# Calculated lattice parameter a, elastic constant C13 and Poisson's ratio for crystals of space group P-3m1 that contain bismuth

The lattice parameter a, elastic constant C13 and Poisson's ratio shown for these 6 crystals of space group P-3m1 that contain bismuth come from LDA calculations run in SIESTA.

| crystal | a (Å) | C13 (GPa) | Poisson's ratio |
|---|---|---|---|
| Ge2Bi2Se5 | 4.056 | 36 | 0.2315 |
| SrMg2Bi2 | 4.751 | 23 | 0.2335 |
| CaMg2Bi2 | 4.698 | 23 | 0.2408 |
| BaMg2Bi2 | 4.824 | 24 | 0.2432 |
| Mg3Bi2 | 4.637 | 25 | 0.3351 |
| Mg2CdBi2 | 4.651 | 33 | 0.4238 |

Across these crystals, the elastic constant C13 gives no clear guide to the Poisson's ratio. The Poisson's ratio follows no single direction along CaMg2Bi2 0.2408, SrMg2Bi2 0.2335, BaMg2Bi2 0.2432, where only one element changes down its group.